## Computed elastic constant C33, density, elastic constant C44 and mean nearest-neighbour distance for a set of crystals that contain sulfur

The table below lists the elastic constant C33, density, elastic constant C44 and mean nearest-neighbour distance of 10 crystals that contain sulfur, all calculated with PBEsol in VASP 6.6.1.

| crystal | C33 (GPa) | density (g/cm³) | C44 (GPa) | mean nearest-neighbour distance (Å) |
|---|---|---|---|---|
| MgHgS2 (R3m) | 87.08 | 5.0 | 14.22 | 2.47 |
| SnPb2SeS2 (I4/mmm) | 146.12 | 7.2 | 17.01 | 2.92 |
| Mg3Te2S (I-4m2) | 44.89 | 3.4 | 17.61 | 2.63 |
| Zn3HgS4 (P3m1) | 141.32 | 5.3 | 23.53 | 2.34 |
| ZnAg2SiS4 (I-4) | 86.22 | 4.5 | 24.40 | 2.26 |
| LiYS2 (R-3m) | 77.51 | 3.4 | 24.46 | 2.69 |
| CsYS2 (R-3m) | 92.04 | 4.2 | 27.23 | 2.92 |
| Ga2CuAuS4 (I-4) | 108.43 | 5.6 | 28.65 | 2.31 |
| Mg2ZnHgS4 (I-42m) | 75.99 | 4.1 | 28.84 | 2.38 |
| Ge2SnS3 (P3m1) | 57.57 | 4.8 | 35.78 | 2.64 |

Mg3Te2S has the lowest elastic constant C33 in the set, 44.89 GPa, while that of SnPb2SeS2 is the highest, at 146.12 GPa. A higher elastic constant C33 generally goes with a higher density here, although individual crystals may not follow it. LiYS2 and Ge2SnS3 do not fit the pattern. The elastic constant C33 of LiYS2, 77.51 GPa, is higher than that of Ge2SnS3, 57.57 GPa, but its density is lower: 3.4 g/cm³ versus 4.8 g/cm³.